# Substitution energy and distance to the site's neighbours of point defects in crystals that contain selenium

Calculated values of the substitution energy and distance to the site's neighbours follow for 10 point defects in crystals that contain selenium. The method is PET-OMat-S, and the program is UPET.

```
crystal	crystal structure	defect	substitution energy (eV)	mean distance to neighbours (Å)
Mg2Zn2Te3Se	Pm	P-doped, +2% biaxial strain in the (001) plane, cell of 32 atoms	1.086	2.412
Zn3Hg2Se5	R3m	Fe-doped, cell of 30 atoms	1.433	2.477
ZnCd3Se4	P-43m	S-doped, cell of 32 atoms	-0.048	2.543
GaCuSe2	I-42d	Mg-doped, −1.6% biaxial strain in the (001) plane, cell of 32 atoms	-0.974	2.544
Cu3PSe4	Pmn2_1	Sn-doped, cell of 32 atoms	-0.877	2.574
LiGaSe2	Pna2_1	Br-doped, cell of 32 atoms	0.205	2.704
MgPbSeS	R3m	Cl-doped, cell of 28 atoms	-0.417	2.733
Nb3Se4	P6_3/m	Br-doped, cell of 42 atoms	1.124	2.826
Sn3Se5S	–	Bi-doped, sheet, cell of 27 atoms	1.584	3.014
SnPbTeSe	R3m	I-doped, cell of 28 atoms	-0.089	3.404
```

The highest substitution energy belongs to Bi-doped Sn3Se5S (1.584 eV), the lowest substitution energy to Mg-doped GaCuSe2 (-0.974 eV). Between the distance to the site's neighbours and the substitution energy there is no clear relation in this data. The defects considered carry no charge, and the reference for exchanged atoms is the pure elements.